### Computed ionisation energy and band gap for a set of films with (110) faces

For 14 films with (110) faces, the ionisation energy and band gap were calculated with PBE using GPAW, and the results are collected in the following table. All structures entering these calculations had previously been relaxed with PBEsol.

| crystal | crystal structure | film | ionisation energy (eV) | band gap (eV) |
|---|---|---|---|---|
| GaBi(110) | – | 9 Å, Bi at the surface | 3.837 | 0.168 |
| MgCdS2(110) | P4/mmm | 15.9 Å | 4.801 | 0.322 |
| PtSnS4(110) | Imma | 10.2 Å | 5.742 | 0.578 |
| Li3Sb(110) | Fm-3m | 11.5 Å | 3.951 | 0.879 |
| TiS2(110) | I-42d | 5.7 Å | 6.424 | 1.033 |
| GaCuSe2(110) | I-42d | 9.8 Å | 5.131 | 1.097 |
| GaP(110) | zinc blende | 17.3 Å | 5.265 | 1.110 |
| GeSnSeS(110) | Pmc2_1 | 5.8 Å | 4.744 | 1.281 |
| SnO2(110) | I4_1/amd | 4.3 Å | 6.115 | 1.402 |
| GaAgSe2(110) | I-42d | 8.4 Å | 5.638 | 1.451 |
| C(110) | diamond | 5.0 Å, H-capped | 3.502 | 2.333 |
| Li4PC2N3(110) | Amm2 | 4.0 Å | 4.913 | 3.299 |
| CsI(110) | CsCl type | 19.1 Å | 4.929 | 3.549 |
| Cs2HfCl6(110) | Fm-3m | 10.9 Å | 7.139 | 4.097 |

Neither a rising nor a falling tendency of the band gap with the ionisation energy can be made out in these data. The two ends of the range in ionisation energy are marked by Cs2HfCl6(110), with 7.139 eV, and by C(110), with 3.502 eV.